Computed volume per atom and density for a set of crystals of space group Imm2

We calculated the volume per atom and density of 11 crystals of space group Imm2 with RPBE, using SIESTA, and collect the results in the table below. The mean atomic mass is included for reference and is fixed by the formula, independent of the calculations. With RPBE, volumes typically come out slightly larger than measured, so that densities are slightly underestimated.

```
crystal    volume per atom (Å³)  mean atomic mass (u)  density (g/cm³)
TaNbN2                    11.11                    75            11.28
VWN2                       9.70                    66            11.25
TaNbC2                    11.80                    74            10.48
Zr3HfTiN5                 11.83                    57             8.00
ZrHfTi3N5                 10.87                    48             7.38
ZrTiNbN3                  11.13                    46             6.81
NiIrRuSi6                 15.01                    58             6.40
CoNiRuSi6                 14.06                    43             5.08
Ga3Sb2As                  29.38                    88             4.97
Si3Sn                     24.46                    51             3.44
Si3Ge                     21.79                    39             2.99
```

Of all entries, the volume per atom is largest for Ga3Sb2As, at 29.38 Å³, and smallest for VWN2, at 9.70 Å³. A larger volume per atom is, for most of the crystals, accompanied by a lower density. This trend is not without exceptions. TaNbC2 has a larger volume per atom than ZrHfTi3N5 (11.80 Å³ against 10.87 Å³), yet its density is higher (10.48 g/cm³ against 7.38 g/cm³). The comparison between TaNbC2 and ZrHfTi3N5 is settled by atomic mass. With a mean of 74 u against 48 u, the atoms of TaNbC2 are heavier, so that TaNbC2 is the denser crystal even though each atom takes up more room, since density is mean atomic mass over volume per atom.